For 10 crystals that contain palladium, formation energy and volume per atom were calculated with PBEsol in the unnamed code, and the table gives the results. The mean atomic mass is not a calculated result but follows from the formula.

| crystal | structure | formation energy (eV/atom) | mean atomic mass (u) | volume per atom (Å³) |
|---|---|---|---|---|
| HfPd3 | P6_3/mmc | −0.90 | 124.4 | 15.483 |
| Pd4SiGe3 | P2_1/m | −0.54 | 84.0 | 15.504 |
| In4Ni3Cu2Ag2Pd5 | Cm | −0.22 | 94.4 | 14.864 |
| Pd2Mo | I4/mmm | 0.03 | 102.9 | 14.808 |
| TaPd8 | I4/mmm | −0.34 | 114.7 | 14.706 |
| PdPtSiGe | Pm | −0.61 | 100.6 | 15.371 |
| In4Ni5Cu2Ag2Pd3 | Cm | −0.14 | 88.4 | 14.329 |
| Rb2PdI6 | Fm-3m | −0.97 | 115.4 | 37.404 |
| PdSnBr6 | R-3 | −0.58 | 88.1 | 27.878 |
| Ni3Pd3C2 | C2 | 0.11 | 64.9 | 11.181 |

As a rule, though not in every case, the crystals with a higher formation energy have a smaller volume per atom. Pd4SiGe3 and PdPtSiGe go against this tendency. The formation energy of Pd4SiGe3 is −0.54 eV/atom and that of PdPtSiGe is −0.61 eV/atom, but the volume per atom of Pd4SiGe3, 15.504 Å³, is larger than that of PdPtSiGe, 15.371 Å³. Volume per atom ranges from 11.181 Å³ for Ni3Pd3C2 to 37.404 Å³ for Rb2PdI6.